# Results for crystals that contain aluminium: densities of states near the Fermi level

Here we summarize r2SCAN+D3(BJ) calculations in VASP of the densities of states near the Fermi level for 14 crystals that contain aluminium. We took the structures as relaxed with PBE and did not relax them again. The column with the mean atomic mass needs no calculation, since it follows from the formula.

<table>
<tr><th>crystal</th><th>mean atomic mass (u)</th><th>DOS within 0.2 eV of the Fermi level (states/eV per atom)</th></tr>
<tr><td>AlIn3Sb3As (Pmmm)</td><td>101</td><td>0.48</td></tr>
<tr><td>AlGaAsN (Pmm2)</td><td>46</td><td>0.13</td></tr>
<tr><td>AlBSbAs (R3m)</td><td>59</td><td>0.16</td></tr>
<tr><td>AlIn3AsP3 (Pmmm)</td><td>67</td><td>0.50</td></tr>
<tr><td>AlGa3PN3 (P3m1)</td><td>39</td><td>0.05</td></tr>
<tr><td>Al3Cu2 (R-3m)</td><td>42</td><td>0.30</td></tr>
<tr><td>AlInSbP (P3m1)</td><td>74</td><td>0.03</td></tr>
<tr><td>AlInSbN (Pmm2)</td><td>69</td><td>0.28</td></tr>
<tr><td>AlGaSbN (Pmm2)</td><td>58</td><td>0.28</td></tr>
<tr><td>BaAl4Si3 (P4/mmm)</td><td>41</td><td>0.35</td></tr>
<tr><td>CaAl2C2 (P2/m)</td><td>24</td><td>0.26</td></tr>
<tr><td>Al2GaAs2N (Imm2)</td><td>48</td><td>0.01</td></tr>
<tr><td>LaEuAl8 (Cmmm)</td><td>51</td><td>0.47</td></tr>
<tr><td>AlCu (R-3m)</td><td>45</td><td>0.31</td></tr>
</table>

The density of states near the Fermi level is highest for AlIn3AsP3, with 0.50 states/eV per atom, and lowest for Al2GaAs2N, with 0.01 states/eV per atom. Across the table, the density of states near the Fermi level does not follow the mean atomic mass in any obvious way.